### Density of states near the Fermi level, surface energy and mean nearest-neighbour distance of films that contain platinum, calculated values

The table lists the density of states near the Fermi level, surface energy and mean nearest-neighbour distance of 8 films that contain platinum, calculated with PBEsol in Quantum ESPRESSO.

| crystal | crystal structure | film | DOS within 0.2 eV of the Fermi level (states/eV per atom) | surface energy (J/m²) | mean nearest-neighbour distance (Å) |
|---|---|---|---|---|---|
| TiPtSi2(010) | P2_1/m | 3.7 Å | 0.6 | 1.86 | 2.383 |
| PdPtTe2(11-20) | R3m | 6.0 Å | 0.5 | 0.61 | 2.590 |
| LaNiPtSi2(100) | I4mm | 8.3 Å | 0.6 | 1.48 | 2.483 |
| ScTaPt2(010) | Amm2 | 7.3 Å | 0.7 | 1.97 | 2.646 |
| Au3Pt(010) | C2/m | 8.5 Å | 0.5 | 1.52 | 2.754 |
| PtRh(11-20) | R-3m | 8.2 Å | 1.8 | 2.55 | 2.621 |
| Ti2NiPtSi2(010) | P2_1/m | 3.7 Å | 0.8 | 2.43 | 2.390 |
| VPt3(100) | I4/mmm | 7.7 Å | 1.1 | 2.64 | 2.600 |

Surface energy and density of states near the Fermi level broadly go together in this set, with a higher surface energy usually matched by a higher density of states near the Fermi level. The tendency does not hold for Au3Pt(010) compared with LaNiPtSi2(100). Although the surface energy of Au3Pt(010) is higher, 1.52 J/m² as opposed to 1.48 J/m², its density of states near the Fermi level of 0.5 states/eV per atom is lower than the 0.6 states/eV per atom of LaNiPtSi2(100).